## Crystals that contain zinc: Debye temperature and formation energy

All values in the table below are results of calculations with MACE-MPA-0 in MACE. They give the Debye temperature and formation energy of 9 crystals that contain zinc.

| crystal | structure | elastic Debye temperature (K) | formation energy (eV/atom) |
|---|---|---|---|
| ZnPb3Se2S2 | Cm | 98.1 | -0.488 |
| ZnSiSb2 | R3m | 185.4 | 0.081 |
| MgZn3Se4 | Pmm2 | 257.5 | -0.850 |
| Zn2GaAgS4 | Ama2 | 269.4 | -0.623 |
| MgZnCdO3 | Cm | 346.4 | -1.798 |
| Zn4TeO7 | F-43m | 370.0 | -1.360 |
| ZnCdC2O6 | R32 | 439.2 | -1.548 |
| Zn2Ga3InO8 | R-3m | 499.2 | -1.847 |
| Sc2ZnO4 | R3m | 530.6 | -3.031 |

With respect to the Debye temperature, the extremes are Sc2ZnO4 at 530.6 K and ZnPb3Se2S2 at 98.1 K. Crystals with a higher formation energy tend to have a lower Debye temperature.

Of ZnSiSb2 and ZnPb3Se2S2, it is ZnSiSb2 that has the higher formation energy (0.081 eV/atom, against -0.488 eV/atom for ZnPb3Se2S2). Its Debye temperature, however, is higher: 185.4 K against 98.1 K. The 5 crystals that contain oxygen have a mean Debye temperature of 437.1 K. For the remaining crystals the mean is 202.6 K.